## Films with (11-20) faces: calculated band gap, surface energy, mean nearest-neighbour distance and electron affinity

We used the unnamed code with PBEsol to calculate the band gap, surface energy, mean nearest-neighbour distance and electron affinity of 7 films with (11-20) faces, and the table summarizes what came out.

| crystal | crystal structure | film | band gap (eV) | surface energy (J/m²) | mean nearest-neighbour distance (Å) | electron affinity (eV) |
|---|---|---|---|---|---|---|
| CuScO2(11-20) | P6_3/mmc | 6.4 Å | 2.3 | 1.05 | 1.85 | 2.1 |
| ZnSe(11-20) | wurtzite | 8.0 Å | 2.2 | 0.36 | 2.39 | 3.7 |
| Ga4SbAsP2(11-20) | R3m | 4.0 Å | 1.5 | 0.52 | 2.36 | 3.7 |
| Y2ScGaN4(11-20) | R3m | 6.6 Å | 1.3 | 1.88 | 2.08 | 2.1 |
| GeSnTe2(11-20) | R3m | 10.7 Å | 0.4 | 0.37 | 2.81 | 4.2 |
| Mn3Cd2Te5(11-20) | R3m | 4.5 Å | 0.4 | 0.30 | 2.66 | 4.2 |
| GaInAs2(11-20) | R3m | 6.2 Å | 0.3 | 0.61 | 2.49 | 4.7 |

The electron affinity tends to run against the band gap, being smaller for most crystals whose band gap is larger. ZnSe(11-20) and Y2ScGaN4(11-20) go against this tendency: with a band gap of 2.2 eV, ZnSe(11-20) exceeds Y2ScGaN4(11-20) (1.3 eV) in this respect, yet its electron affinity, 3.7 eV, is larger than that of Y2ScGaN4(11-20), 2.1 eV. At one end of the range sits CuScO2(11-20), whose band gap is 2.3 eV, and at the other end sits GaInAs2(11-20), with 0.3 eV.